**Surface energy and mean nearest-neighbour distance for a set of films with (10-10) faces that contain nitrogen**

This table holds calculated surface energy and mean nearest-neighbour distance for 10 films with (10-10) faces that contain nitrogen. The calculations were done in UPET at the PET-MAD-S 1.6 level.

| crystal | crystal structure | film | surface energy (J/m²) | mean nearest-neighbour distance (Å) |
|---|---|---|---|---|
| Sc2AlN3(10-10) | P-3m1 | 10.8 Å | 3.48 | 2.02 |
| TaN(10-10) | P-62m | 10.6 Å | 3.46 | 2.01 |
| Ta2NbN3(10-10) | P-62c | 13.6 Å | 3.07 | 2.05 |
| ZrTi2N3(10-10) | P-3m1 | 5.3 Å | 2.90 | 1.96 |
| AlN(10-10) | wurtzite | 10.8 Å | 2.37 | 1.83 |
| NbN(10-10) | NiAs type | 10.3 Å | 2.35 | 2.17 |
| ZrN(10-10) | NiAs type | 11.1 Å | 2.26 | 2.24 |
| ZrCdN2(10-10) | R-3m | 5.7 Å | 2.08 | 2.03 |
| InN(10-10) | wurtzite | 6.2 Å | 1.31 | 2.06 |
| B6As2PN3(10-10) | P31m | 4.5 Å | -0.17 | 1.61 |

For this set of crystals, the surface energy and the mean nearest-neighbour distance appear to vary independently of each other. Of the crystals in the table, Sc2AlN3(10-10) has the highest surface energy (3.48 J/m²) and B6As2PN3(10-10) the lowest (-0.17 J/m²).